Worked example: maximum zone-centre phonon frequency without LO shift and density of states near the Fermi level of crystals that contain copper

In this exercise we work with 13 crystals that contain copper, whose maximum zone-centre phonon frequency without LO shift and density of states near the Fermi level were computed at the PBEsol level in SIESTA 5.4.2. The mean atomic mass is not a calculated result: it follows directly from the formula.

```
crystal         structure  max. phonon at Γ, no LO shift (cm⁻¹)  mean atomic mass (u)  DOS within 0.2 eV of the Fermi level (states/eV per atom)
KCu4O3             P4/mmm                                   442                  42.7                                                        0.8
NiCuSn             I4/mmm                                   258                  80.3                                                        0.4
CuSn               P4/nmm                                   202                  91.1                                                        0.4
CaCuSe2            P4/mmm                                   249                  65.4                                                        0.4
CuS              P4_2/mmc                                   367                  47.8                                                        0.4
Cu3AsS4             P-43m                                   337                  49.2                                                        0.3
LiCuPd               Imma                                   351                  59.0                                                        0.3
TaCu2              P6/mmm                                   273                 102.7                                                        0.3
ZnCu2P2            I4/mmm                                   526                  50.9                                                        0.3
CuAg               P4/mmm                                   226                  85.7                                                        0.3
InCuSeS              P3m1                                   280                  72.3                                                        0.2
HfCu2P2             P-3m1                                   365                  73.5                                                        0.1
SrCuH3   cubic perovskite                                  1019                  30.8                                                        0.0
```

As a rule, though not without exceptions, a higher maximum zone-centre phonon frequency without LO shift goes with a lower mean atomic mass in this table. Compare TaCu2 with CaCuSe2. With 273 cm⁻¹ against 249 cm⁻¹, TaCu2 has the higher maximum zone-centre phonon frequency without LO shift, and still its mean atomic mass is higher: 102.7 u against 65.4 u. Turning to ZnCu2P2 and CuS, we meet another exception. The maximum zone-centre phonon frequency without LO shift is higher for ZnCu2P2 (526 cm⁻¹) than for CuS (367 cm⁻¹), yet the mean atomic mass of ZnCu2P2 is higher, at 50.9 u compared with 47.8 u for CuS. The maximum zone-centre phonon frequency without LO shift ranges from 202 cm⁻¹ for CuSn up to 1019 cm⁻¹ for SrCuH3.